# Band gaps in a set of crystals of space group Imma

The table below lists the band gaps of 6 crystals of space group Imma, as calculated with PBE in CP2K. The atomic positions and cell shapes had been optimized beforehand with PBEsol. Mean atomic masses are fixed by the chemical formula and therefore require no calculation.

```
crystal    mean atomic mass (u)  band gap (eV)
YNiIr                       113          0.000
WMoN                         98          0.000
Hf2SiN4                      63          1.185
MgTiPtO4                     47          0.000
ScGa2InN4                    44          0.832
ScAl2InN4                    34          1.874
```

As a rule, those crystals whose mean atomic mass is higher have a band gap that is smaller. Not every pair follows the trend. Hf2SiN4, whose mean atomic mass is higher than that of MgTiPtO4 (63 u versus 47 u), has a band gap of 1.185 eV, which is larger than the 0.000 eV found for MgTiPtO4.

Measured band gaps are usually larger than those obtained with PBE.